We calculated the mean nearest-neighbour distance and band gap for 10 crystals that contain iodine and collected the results in the table below. The method was PBE, and the program was the unnamed code. The mean atomic mass in the table was not a result of the calculations. It followed directly from the chemical formula.

\begin{tabular}{lrrrr}
\hline
crystal & structure & mean nearest-neighbour distance (Å) & mean atomic mass (u) & band gap (eV) \\
\hline
CdAg2IN & P4/mmm & 2.4943 & 93.81 & 0.000 \\
Zr2Pb2I3N3 & Pmm2 & 2.5734 & 101.96 & 0.000 \\
Cu3IBr2 & P-3m1 & 2.7505 & 79.56 & 0.000 \\
Hg3SI & Pm-3m & 2.9200 & 152.15 & 0.000 \\
RbGeIBr2 & P4/mmm & 3.0522 & 88.96 & 0.469 \\
Cs2InCuI6 & Fm-3m & 3.1420 & 120.56 & 0.000 \\
Cs2SnI6 & Fm-3m & 3.2102 & 127.33 & 0.259 \\
K2SnPbI6 & P4/mmm & 3.3984 & 116.55 & 0.822 \\
Rb2SnPbI6 & P4/mmm & 3.4092 & 125.82 & 0.841 \\
Cs2SnPbI6 & P4/mmm & 3.4237 & 135.31 & 0.871 \\
\hline
\end{tabular}

In the series K2SnPbI6 0.822 eV, Rb2SnPbI6 0.841 eV, Cs2SnPbI6 0.871 eV, only one element changed, each time to the next one down the same group. Each step raised the band gap. When we sorted the crystals by mean nearest-neighbour distance, the band gap mostly rose along with it: where the mean nearest-neighbour distance was larger, the band gap was usually larger too. Not all crystals followed this. Compared with RbGeIBr2, Cs2InCuI6 had a larger mean nearest-neighbour distance, 3.1420 Å against 3.0522 Å, and still a smaller band gap, 0.000 eV against 0.469 eV. We split the table into two groups. The 4 crystals that contain tin had a mean band gap of 0.698 eV, and the rest had a mean of 0.078 eV.

Whether all of these crystals can be made was not something these calculations revealed. Some of them are found only on paper.